## Computed maximum gap near the Fermi level, substitution energy and change in volume per atom: indium-doped crystals

VASP 6.6.1 calculations with PBEsol give the maximum gap near the Fermi level, substitution energy and change in volume per atom listed here for 17 indium-doped crystals.

| crystal | crystal structure | defect | max. gap near the Fermi level (eV) | substitution energy (eV) | change in volume (%) |
|---|---|---|---|---|---|
| ZrHfO4 | Pban | In-doped, cell of 24 atoms | 3.923 | 8.26 | 1.7 |
| CaSiO3 | P-1 | In-doped, cell of 30 atoms | 3.871 | 7.78 | 5.0 |
| PbTiO3 | P4mm | In-doped, cell of 30 atoms | 2.001 | 6.30 | 6.7 |
| Sc5AlN6 | C2/m | In-doped, cell of 24 atoms | 0.487 | 4.81 | 1.1 |
| SiGeO4 | I4_1md | In-doped, cell of 36 atoms | 2.865 | 3.55 | 3.5 |
| SiGe3O8 | C2 | In-doped, cell of 24 atoms | 3.369 | 3.53 | 4.9 |
| HfSn3O8 | P2/m | In-doped, cell of 24 atoms | 1.755 | 2.31 | 1.5 |
| MgZnO2 | Cm | In-doped, cell of 36 atoms | 1.410 | 1.04 | 2.4 |
| SiGe | Imm2 | In-doped, cell of 30 atoms | 0.334 | 0.98 | 1.9 |
| ZnCd5Se6 | R3 | In-doped, cell of 24 atoms | 0.383 | 0.82 | 1.3 |
| MgZn3O4 | P3m1 | In-doped, cell of 32 atoms | 0.763 | 0.82 | 2.6 |
| Zn4SiSnO8 | I-4 | In-doped, cell of 28 atoms | 1.288 | 0.76 | 1.5 |
| Al2AsP | R3m | In-doped, cell of 28 atoms | 1.328 | 0.61 | 1.5 |
| GaP | wurtzite | In-doped, cell of 36 atoms | 1.252 | 0.57 | 1.4 |
| Sn4TeS7 | R3m | In-doped, cell of 24 atoms | 0.333 | 0.41 | -0.8 |
| Ba2HfPbO6 | P4/mmm | In-doped, cell of 40 atoms | 1.531 | -0.44 | -0.2 |
| LiCd5O3F5 | R3m | In-doped, cell of 28 atoms | 0.348 | -0.95 | -0.7 |

The substitution energy and the change in volume per atom tend to rise together: a higher substitution energy mostly comes with a larger change in volume per atom. Compare In-doped Sc5AlN6 and In-doped MgZn3O4: the substitution energy is higher for In-doped Sc5AlN6 (4.81 eV, against 0.82 eV), but the change in volume per atom is smaller (1.1 %, against 2.6 %). In-doped ZrHfO4 is also an exception. Its substitution energy is higher than that of In-doped SiGe3O8 (8.26 eV against 3.53 eV), yet its change in volume per atom is smaller (1.7 % against 4.9 %). The 5 crystals that contain silicon have a mean change in volume per atom of 3.4 %, the others one of 1.5 %. The change in volume per atom is largest for In-doped PbTiO3, at 6.7 %, and smallest for In-doped Sn4TeS7, at -0.8 %.

The defects are neutral. Their energies refer to atoms exchanged with the pure elements.